# Table of degree of spin polarisation near the Fermi level, net spin moment per atom and Fermi velocity for elemental crystals

For 9 elemental crystals, the degree of spin polarisation near the Fermi level, net spin moment per atom and Fermi velocity were calculated with r2SCAN+rVV10 using VASP, and the results are collected in the table below.

| crystal | structure | degree of spin polarisation (%) | net moment per atom (μB) | mean Fermi velocity (×10⁵ m/s) |
|---|---|---|---|---|
| Fe | fcc | 68.16 | 2.8 | 4.359 |
| Fe | bcc | 67.25 | 2.6 | 4.433 |
| Co | fcc | 61.32 | 1.8 | 5.377 |
| Co | P6_3/mmc | 64.28 | 1.8 | 4.031 |
| Co | hcp | 69.53 | 1.7 | 3.911 |
| Ir | bcc | 27.47 | 0.8 | 5.828 |
| Ni | hcp | 81.26 | 0.7 | 2.548 |
| Ni | I4/mmm | 72.33 | 0.7 | 4.143 |
| Ni | bcc | 71.79 | 0.6 | 3.865 |

In terms of Fermi velocity, the extremes are Ir (5.828 ×10⁵ m/s) and Ni (hcp) (2.548 ×10⁵ m/s). Crystals with a higher Fermi velocity generally have a lower degree of spin polarisation near the Fermi level, although the trend is not without exceptions. The tendency does not hold for Fe (fcc) and Co (P6_3/mmc). The Fermi velocity is 4.359 ×10⁵ m/s for Fe (fcc) and 4.031 ×10⁵ m/s for Co (P6_3/mmc), while the degree of spin polarisation near the Fermi level is 68.16 % and 64.28 % respectively, so the degree of spin polarisation near the Fermi level of Fe (fcc) is higher. The 3 crystals that contain nickel have a mean Fermi velocity of 3.519 ×10⁵ m/s, compared with 4.657 ×10⁵ m/s for the rest.